We calculated the transverse speed of sound, bulk modulus and minimum direct gap of 8 crystals of three elements with PBEsol+D3, using GPAW 26.7.0, and collect the values below.

| crystal | structure | transverse speed of sound (km/s) | bulk modulus (GPa) | minimum direct gap (eV) |
|---|---|---|---|---|
| GaInP2 | P-4m2 | 2.93 | 79 | 0.985 |
| Zn3Te2Se | I-4m2 | 2.08 | 59 | 1.149 |
| Cd3Te2Se | I-4m2 | 1.52 | 50 | 0.579 |
| CsZnCl3 | cubic perovskite | 2.38 | 44 | 1.679 |
| CsCdBr3 | cubic perovskite | 1.81 | 34 | 1.174 |
| CsGeBr3 | cubic perovskite | 1.95 | 31 | 0.250 |
| CsNa2Sb | Heusler | 1.65 | 20 | 0.912 |
| CsNa2Bi | Heusler | 1.46 | 17 | 0.214 |

In most pairs of crystals, the one with the higher transverse speed of sound also has the higher bulk modulus. An exception appears between CsGeBr3 (transverse speed of sound 1.95 km/s, bulk modulus 31 GPa) and Cd3Te2Se (transverse speed of sound 1.52 km/s, bulk modulus 50 GPa). The transverse speed of sound is higher for CsGeBr3, but its bulk modulus is lower. The transverse speed of sound spans from 1.46 km/s for CsNa2Bi to 2.93 km/s for GaInP2.